### Maximum gap near the Fermi level and distance to the site's neighbours for a set of point defects in crystals that contain germanium

The table below gives the maximum gap near the Fermi level and distance to the site's neighbours of 14 point defects in crystals that contain germanium, calculated with PBEsol in GPAW 26.7.0.

<table>
<tr><th>crystal</th><th>crystal structure</th><th>defect</th><th>max. gap near the Fermi level (eV)</th><th>mean distance to neighbours (Å)</th></tr>
<tr><td>Si3GeO8</td><td>C2/m</td><td>N-doped, cell of 36 atoms</td><td>2.90</td><td>1.8347</td></tr>
<tr><td>Ge3N4</td><td>P6_3/m</td><td>O-doped, cell of 28 atoms</td><td>1.52</td><td>1.9298</td></tr>
<tr><td>Si3Ge</td><td>R3m</td><td>C-doped, cell of 48 atoms</td><td>0.37</td><td>1.9986</td></tr>
<tr><td>SiGeSn2C4</td><td>P-4m2</td><td>Ga-doped, cell of 32 atoms</td><td>1.13</td><td>2.0684</td></tr>
<tr><td>Ge2SiN4</td><td>Imma</td><td>Bi-doped, cell of 28 atoms</td><td>0.86</td><td>2.2035</td></tr>
<tr><td>Si3Ge3As2P4</td><td>–</td><td>S-doped, sheet, cell of 36 atoms</td><td>1.32</td><td>2.3293</td></tr>
<tr><td>Si7Ge</td><td>Cm</td><td>P-doped, cell of 32 atoms</td><td>0.45</td><td>2.3333</td></tr>
<tr><td>Si3Ge5</td><td>Cm</td><td>As-doped, cell of 32 atoms</td><td>0.36</td><td>2.4920</td></tr>
<tr><td>Si5Ge3</td><td>P-43m</td><td>5% In</td><td>0.31</td><td>2.5279</td></tr>
<tr><td>Si7Ge3</td><td>R3m</td><td>Sn-doped, cell of 30 atoms</td><td>0.32</td><td>2.5478</td></tr>
<tr><td>GeSnSe2S2</td><td>–</td><td>25% Ga, sheet</td><td>0.38</td><td>2.5533</td></tr>
<tr><td>Si5Ge</td><td>Cm</td><td>25% Sb</td><td>0.21</td><td>2.5774</td></tr>
<tr><td>Ge6Te5S</td><td>P1</td><td>Cu-doped, cell of 24 atoms</td><td>0.28</td><td>2.8596</td></tr>
<tr><td>GeSb2Te4</td><td>–</td><td>25% Br, sheet</td><td>0.48</td><td>2.9841</td></tr>
</table>

There is a general tendency for the maximum gap near the Fermi level to be smaller where the distance to the site's neighbours is larger. This does not hold for GeSb2Te4 with 25% Br and Si5Ge3 with 5% In. The distance to the site's neighbours of GeSb2Te4 with 25% Br is larger, at 2.9841 Å against 2.5279 Å, but its maximum gap near the Fermi level is larger, at 0.48 eV against 0.31 eV.